Crystals of four elements: density and volume per atom

The table below lists the density and volume per atom of 14 crystals of four elements, as calculated with PBE+D3(BJ) in VASP. The mean atomic mass is given for reference. It is determined by the formula rather than by the calculations.

| crystal | structure | density (g/cm³) | mean atomic mass (u) | volume per atom (Å³) |
|---|---|---|---|---|
| Ti2Sn3Se5S5 | P3m1 | 4.979 | 67.1 | 22.39 |
| Nb2W2SeS7 | P3m1 | 6.481 | 71.4 | 18.30 |
| AlB3As2N6 | P3m1 | 3.735 | 24.4 | 10.87 |
| Al2B2SbN3 | R3m | 4.503 | 29.9 | 11.03 |
| Pt4TeSe4S3 | P3m1 | 9.344 | 110.0 | 19.55 |
| WMoTeSe3 | Imm2 | 8.518 | 107.4 | 20.93 |
| Ba2InAuCl8 | P4mm | 4.153 | 72.5 | 28.99 |
| BiSb3Te4Se2 | Pm | 6.847 | 124.3 | 30.14 |
| Ti2Pt3Se8S2 | P-3m1 | 7.546 | 91.8 | 20.20 |
| NbAlSb2Cl2 | P2/m | 5.199 | 72.4 | 23.12 |
| HfNbSn2Te8 | Cm | 7.188 | 127.5 | 29.45 |
| GaCuPCl | Pmm2 | 4.044 | 49.9 | 20.50 |
| Hf4Te2Se5S | Pm | 7.717 | 116.3 | 25.03 |
| WMoTe3Se | Pm | 8.793 | 123.6 | 23.34 |

A general tendency may be observed here: the higher the mean atomic mass, the larger, as a rule, the volume per atom. One exception is Pt4TeSe4S3. Its mean atomic mass of 110.0 u exceeds the 67.1 u of Ti2Sn3Se5S5, while its volume per atom, at 19.55 Å³, is smaller than that of Ti2Sn3Se5S5, at 22.39 Å³.